# Table of minimum direct gap, volume per atom, birefringence and refractive index for crystals of two elements

Calculated minimum direct gap, volume per atom, birefringence and refractive index of 11 crystals of two elements. Method PBE+D3(BJ), program VASP.

```
crystal           minimum direct gap (eV)  volume per atom (Å³)  birefringence, extraordinary less ordinary index  long-wavelength refractive index
RbBr (CsCl type)                      4.3                  34.7                                              0.00                               1.7
BaCl2 (fluorite)                      5.6                  32.8                                              0.00                               1.7
CaCl2 (R-3m)                          5.5                  27.2                                             -0.07                               1.7
AgCl (rock salt)                      3.1                  20.9                                              0.00                               2.3
ScI3 (P-31m)                          2.1                  37.0                                             -0.23                               2.4
BaI2 (CdI2 type)                      3.9                  50.2                                             -0.09                               1.9
LiCl (rock salt)                      6.7                  16.0                                              0.00                               1.7
KBr (CsCl type)                       4.4                  30.8                                              0.00                               1.7
ZnCl2 (P4_2/nmc)                      3.8                  24.1                                             -0.08                               1.8
MgI2 (P6_3mc)                         3.8                  33.5                                             -0.12                               2.1
CaI2 (P6_3mc)                         4.1                  39.5                                             -0.07                               2.0
```

Where refractive index is higher, minimum direct gap is mostly smaller. Against the trend, CaI2 has a higher refractive index than ZnCl2, 2.0 against 1.8, while its minimum direct gap of 4.1 eV is larger than the 3.8 eV of ZnCl2. For the 4 crystals that contain iodine, the mean minimum direct gap is 3.5 eV, compared with 4.8 eV for the rest. LiCl has the largest minimum direct gap (6.7 eV), and ScI3 has the smallest minimum direct gap (2.1 eV).